**Calculated shear modulus, volume per atom and Poisson's ratio across crystals of space group Fm-3m**

We compute the shear modulus, volume per atom and Poisson's ratio of 10 crystals of space group Fm-3m with SevenNet-0, using SevenNet, and collect the results in the table.

```
crystal	shear modulus (GPa)	volume per atom (Å³)	Poisson's ratio
TiRuPb2O6	39.8	12.60	0.39
ZrV3	14.2	15.77	0.45
Fe3Mo	55.1	12.31	0.37
SrHf2PbO6	88.8	14.28	0.27
Ca6SnPbO2	28.0	22.96	0.26
Ca6GeSnO2	32.2	22.00	0.26
RbLi2BiI6	5.7	53.19	0.38
HfNbIr6	60.3	15.33	0.40
NiW3	43.0	15.03	0.43
Sr2CuTeO6	35.0	12.93	0.36
```

Where the shear modulus is higher, the volume per atom is usually smaller. One exception involves HfNbIr6 and TiRuPb2O6. The shear modulus of HfNbIr6 is higher (60.3 GPa against 39.8 GPa), but its volume per atom is larger (15.33 Å³ against 12.60 Å³). The tendency also fails for SrHf2PbO6 and Fe3Mo. Here SrHf2PbO6 reaches 88.8 GPa in shear modulus against 55.1 GPa for Fe3Mo, so its shear modulus is higher, yet its volume per atom is larger, with 14.28 Å³ against 12.31 Å³.